## Calculated mean nearest-neighbour distance and minimum direct gap of crystals of space group Cmcm

The table covers 13 crystals of space group Cmcm. Its columns give the mean nearest-neighbour distance and minimum direct gap, as calculated with PBE in GPAW. Unlike the other values, the mean atomic mass follows directly from the formula.

\begin{tabular}{lrrr}
\hline
crystal & mean atomic mass (u) & mean nearest-neighbour distance (Å) & minimum direct gap (eV) \\
\hline
TlI & 165.64 & 3.36 & 2.2 \\
InI & 120.86 & 3.26 & 1.4 \\
RbAuSe & 120.47 & 2.81 & 1.9 \\
CuI & 95.22 & 2.71 & 0.6 \\
SrBiBrO2 & 81.70 & 2.52 & 3.4 \\
K2AgSb & 76.96 & 3.16 & 1.4 \\
SrLuCuS3 & 70.39 & 2.51 & 1.5 \\
BaO2 & 56.44 & 1.89 & 2.7 \\
K2LiSb & 51.72 & 3.14 & 1.0 \\
KZrCuS3 & 48.34 & 2.51 & 0.6 \\
Nb3N5 & 43.59 & 1.99 & 1.1 \\
MgSeO4 & 27.88 & 1.73 & 3.1 \\
NaHO & 13.33 & 1.43 & 2.9 \\
\hline
\end{tabular}

Of the crystals in the table, TlI has the largest mean nearest-neighbour distance, at 3.36 Å. NaHO has the smallest, at 1.43 Å. Most crystals with a higher mean atomic mass also show a larger mean nearest-neighbour distance. Compare SrBiBrO2 and K2LiSb. The mean atomic mass is 81.70 u for SrBiBrO2 and 51.72 u for K2LiSb. The mean nearest-neighbour distance is 2.52 Å for SrBiBrO2 and 3.14 Å for K2LiSb. So SrBiBrO2 has the higher mean atomic mass but the smaller mean nearest-neighbour distance.